# A table of volume per atom, density of states near the Fermi level and Fermi velocity for crystals that contain nickel

Using GPAW with SCAN, I calculated the volume per atom, density of states near the Fermi level and Fermi velocity of 9 crystals that contain nickel, and these are the values. Unlike the other columns, the mean atomic mass follows directly from the formula.

| crystal | volume per atom (Å³) | DOS within 0.2 eV of the Fermi level (states/eV per atom) | mean Fermi velocity (×10⁵ m/s) | mean atomic mass (u) |
|---|---|---|---|---|
| LiGa2Ni (Heusler) | 12.3 | 0.222 | 10.486 | 51.27 |
| NiSi2 (fluorite) | 13.0 | 0.275 | 6.647 | 38.29 |
| Al2NiCu (P3m1) | 13.1 | 0.396 | 5.822 | 44.05 |
| GaNi (CsCl type) | 11.8 | 0.415 | 7.107 | 64.21 |
| InNi (CsCl type) | 14.9 | 0.433 | 7.881 | 86.76 |
| Ni2CuSn (F-43m) | 12.9 | 0.530 | 6.438 | 74.91 |
| NiHg (CsCl type) | 14.9 | 0.568 | 5.751 | 129.64 |
| ScInNi2 (Heusler) | 14.8 | 0.582 | 5.132 | 69.29 |
| NiSe (NiAs type) | 15.0 | 0.622 | 4.219 | 68.83 |

The highest density of states near the Fermi level I found is that of NiSe (0.622 states/eV per atom). The lowest density of states near the Fermi level is that of LiGa2Ni (0.222 states/eV per atom). As a tendency, the crystals whose density of states near the Fermi level is higher have a lower Fermi velocity. InNi and NiSi2 go against this. InNi has the higher density of states near the Fermi level of the two (0.433 states/eV per atom against 0.275 states/eV per atom), but its Fermi velocity of 7.881 ×10⁵ m/s is higher than the 6.647 ×10⁵ m/s of NiSi2.